Crystals that contain chlorine: calculated band gap, density and volume per atom

We report the band gap, density and volume per atom of 11 crystals that contain chlorine, calculated at the PBE+D3 level with GPAW 26.7.0.

```
crystal           band gap (eV)  density (g/cm³)  volume per atom (Å³)
CuCl (wurtzite)           0.621             4.25                  19.3
SrClF (P4/nmm)            5.921             3.93                  20.0
LiCl (wurtzite)           6.051             1.74                  20.2
GaCuCl4 (P2/m)            0.574             3.55                  21.4
BaSrCl2F2 (Imma)          5.658             4.21                  22.0
LaCl3 (Fm-3m)             2.473             4.55                  22.4
NaCl (rock salt)          5.120             2.17                  22.4
MgCl2 (R-3m)              5.490             2.33                  22.6
BaClF (P4/nmm)            5.426             4.48                  23.7
CdCl2 (R-3m)              3.426             4.02                  25.3
Na3I2Cl (P-3m1)           3.435             3.38                  29.3
```

Values of the volume per atom range from 19.3 Å³ for CuCl to 29.3 Å³ for Na3I2Cl. The volume per atom and the band gap do not appear to be related in any systematic way here. Comparing LaCl3 with MgCl2, the volume per atom is almost unchanged (22.4 Å³ and 22.6 Å³), yet the band gap separates them clearly, with 2.473 eV and 5.490 eV.

Band gaps calculated with PBE+D3 are generally smaller than the measured values.